Below you will find 8 point defects in crystals that contain oxygen, each with its distance to the site's neighbours, substitution energy and change in volume per atom as calculated in UPET with PET-MAD-S 1.6+D3(BJ).

```
crystal     crystal structure                                                              defect  mean distance to neighbours (Å)  substitution energy (eV)  change in volume (%)
SnO2                 P4_2/mnm                                          Ta-doped, cell of 24 atoms                             2.00                    -3.670                  -0.3
Na2LiSbO4               P-6m2  Mg-doped, −1% biaxial strain in the (0001) plane, cell of 32 atoms                             1.99                    -2.413                   0.5
CuAuO                    Cmme                                          Hg-doped, cell of 24 atoms                             2.45                    -0.263                   1.6
MgH2SeO5                 C2/c                                          Te-doped, cell of 36 atoms                             1.82                     0.203                   2.5
MgTa2O6              P4_2/mnm                                          Hf-doped, cell of 36 atoms                             2.06                     0.291                   1.4
Li2NbBiO6                 R-3                                           W-doped, cell of 40 atoms                             1.92                     0.905                  -0.2
Sc3Zn2InO8                 Cm                                          Ti-doped, cell of 28 atoms                             1.90                     0.939                  -1.4
YNbO4                    P2/c                                          Ca-doped, cell of 24 atoms                             2.42                     4.153                   1.0
```

There is no clear pattern linking the substitution energy to the change in volume per atom in these data. Of the crystals in the table, Ca-doped YNbO4 has the highest substitution energy (4.153 eV) and Ta-doped SnO2 the lowest substitution energy (-3.670 eV). The defect energies are for neutral defects, with atoms exchanged against the pure elements.